### The effective hole mass and band gap of crystals that contain zinc

I used ABINIT with PBEsol to calculate the effective hole mass and band gap of 11 crystals that contain zinc. The table collects the results. Unlike the other columns, the mean atomic mass needs no calculation. The formula gives it.

| crystal | structure | hole mass (mₑ) | band gap (eV) | mean atomic mass (u) |
|---|---|---|---|---|
| Zn3Cd4Te6Se | Cm | 0.16 | 0.71 | 106.45 |
| Mg3ZnSe4 | P-6m2 | 0.24 | 0.73 | 56.77 |
| MgZn8CdSe10 | Pm | 0.26 | 1.14 | 72.47 |
| MgZn2Se3 | P3m1 | 0.28 | 1.45 | 65.33 |
| MgZn3Se4 | Cm | 0.31 | 1.45 | 67.04 |
| CdZnS2 | R3m | 0.33 | 1.25 | 60.48 |
| Zn2HgTe3 | I-4m2 | 0.09 | 0.39 | 119.02 |
| ZnSe | P6_3mc | 0.25 | 1.26 | 72.18 |
| ZnSiBi2O6 | R3 | 1.32 | 2.87 | 60.74 |
| TiZnBi2O6 | R3 | 1.44 | 2.70 | 62.72 |
| Zn4TeSe3 | P-43m | 0.20 | 0.99 | 78.25 |

Now compare effective hole mass and band gap. Crystals with a larger effective hole mass mostly have a larger band gap as well. This is a tendency, not a strict rule. Here is a case that breaks the rule. CdZnS2 has an effective hole mass of 0.33 mₑ, MgZn2Se3 one of 0.28 mₑ. So the effective hole mass is larger for CdZnS2. Its band gap is 1.25 eV, though, and that is smaller than 1.45 eV for MgZn2Se3. In this table, 7 crystals contain selenium. Their mean effective hole mass is 0.24 mₑ. The remaining crystals average 0.80 mₑ. For TiZnBi2O6 the effective hole mass is 1.44 mₑ. No crystal in the table goes above that. For Zn2HgTe3 it is 0.09 mₑ, and none goes below.